Below are MACE-MPA-0 results for 11 point defects in crystals that contain nitrogen. The calculations were run in MACE and give the change in volume per atom and distance to the site's neighbours of each crystal.

```
crystal    crystal structure                      defect  change in volume (%)  mean distance to neighbours (Å)
ScInN2                  R-3m  Ti-doped, cell of 28 atoms                  −0.9                           2.1799
NbN                NiAs type   S-doped, cell of 36 atoms                   2.2                           2.3479
Y2Sc5InN8               C222  Mg-doped, cell of 32 atoms                   0.1                           2.3584
Zr2InN              P6_3/mmc                       25% P                   4.8                           2.5065
InAlN2                  R-3m   S-doped, cell of 28 atoms                   5.2                           2.4658
Al2InN3               Cmc2_1  Cd-doped, cell of 36 atoms                  −0.1                           2.2634
TiWCN                   P3m1                      25% Zr                   3.4                           2.2723
Hf4CN3                  Cmmm                     8.33% B                   1.2                           2.2936
Sc4InN5                 R-3m                       20% C                   2.9                           2.3106
ZnSiN2                  R-3m  Li-doped, cell of 28 atoms                  −1.4                           2.2338
SiGe5N8                   Cc   C-doped, cell of 28 atoms                   0.5                           1.8937
```

Of all crystals listed, Zr2InN with 25% P has the largest distance to the site's neighbours (2.5065 Å). C-doped SiGe5N8 has the smallest distance to the site's neighbours (1.8937 Å). Crystals with a larger change in volume per atom tend to have a larger distance to the site's neighbours. The trend is not strict. An example against the trend is TiWCN with 25% Zr. Its change in volume per atom of 3.4 % exceeds the 0.1 % of Mg-doped Y2Sc5InN8. Its distance to the site's neighbours of 2.2723 Å is nonetheless smaller than that of Mg-doped Y2Sc5InN8, which is 2.3584 Å. The 6 crystals that contain indium have a mean distance to the site's neighbours of 2.3474 Å. For the others, the mean is 2.2083 Å.